Computed density of states near the Fermi level and work function for films with (010) faces

Calculations with PBEsol, carried out in CP2K, provided the density of states near the Fermi level and work function of the 13 films with (010) faces given in the table. All calculations were performed on structures previously relaxed with PBE.

| crystal | crystal structure | film | DOS within 0.2 eV of the Fermi level (states/eV per atom) | work function (eV) |
|---|---|---|---|---|
| NiPtSiGe(010) | P2_1/m | 5.4 Å | 0.582 | 4.667 |
| AlNiCu(010) | – | 7 Å, Al at the surface | 0.504 | 4.690 |
| CoAgSi2(010) | Pmn2_1 | 13.0 Å | 0.609 | 5.067 |
| PdSi(010) | Pnma | 6.9 Å | 0.356 | 4.663 |
| ZrHf4N5(010) | Immm | 4.5 Å | 0.448 | 2.753 |
| Ca2CdPd(010) | – | 8 Å, Ca at the surface | 0.567 | 2.776 |
| CoWP(010) | Pnma | 3.8 Å | 1.026 | 4.616 |
| ZrTiN2(010) | Pmmn | 8.9 Å | 0.429 | 2.595 |
| Mn2WB4(010) | Immm | 7.7 Å | 0.467 | 5.080 |
| NiCu5(010) | C2/m | 7.2 Å | 0.433 | 4.745 |
| TaWMo2(010) | Cmm2 | 9.1 Å | 0.778 | 4.729 |
| NbWMoC3(010) | Amm2 | 8.9 Å | 0.544 | 4.241 |
| ZrHfNiP(010) | P2_1/m | 5.4 Å | 1.149 | 3.737 |

The work function does not follow the density of states near the Fermi level in any clear way for these crystals. Comparable values of the density of states near the Fermi level are obtained for ZrTiN2(010) and NiCu5(010) (0.429 states/eV per atom and 0.433 states/eV per atom). Their work functions, however, are clearly different: 2.595 eV for ZrTiN2(010) and 4.745 eV for NiCu5(010).